**Summary of surface energy and mean nearest-neighbour distance in films that contain silicon**

MACE-MPA-0 calculations in MACE give the surface energy and mean nearest-neighbour distance shown below for 13 films that contain silicon.

| crystal | crystal structure | film | surface energy (J/m²) | mean nearest-neighbour distance (Å) |
|---|---|---|---|---|
| CaSi(001) | Cmcm | 9.7 Å | 0.8 | 2.73 |
| ZrSi(010) | Cmcm | 10.0 Å | 1.9 | 2.60 |
| BaPtSi3(100) | I4mm | 4.4 Å | 0.7 | 2.59 |
| TiTa2Si6(001) | C222 | 13.1 Å | 2.0 | 2.57 |
| CaMnSi(100) | P4/nmm | 5.8 Å | 1.1 | 2.57 |
| TaIrSi(010) | Pnma | 5.7 Å | 2.8 | 2.45 |
| Ni2Si(010) | Pnma | 3.7 Å | 2.0 | 2.41 |
| Co2SiGe(100) | P2_1 | 9.1 Å | 1.4 | 2.33 |
| Ni2SiGe(010) | Pmc2_1 | 17.0 Å | 1.9 | 2.31 |
| CoSi2(110) | fluorite | 3.8 Å | 1.6 | 2.29 |
| SiPbC2(11-20) | P3m1 | 5.1 Å | 0.7 | 1.93 |
| MoSiC2(11-20) | R3m | 4.7 Å | 2.1 | 1.86 |
| Si5C3(11-20) | R3m | 6.4 Å | 1.3 | 1.83 |

No clear link between the surface energy and the mean nearest-neighbour distance appears here. With 2.73 Å, CaSi(001) tops the table in mean nearest-neighbour distance. At the bottom is Si5C3(11-20), with 1.83 Å.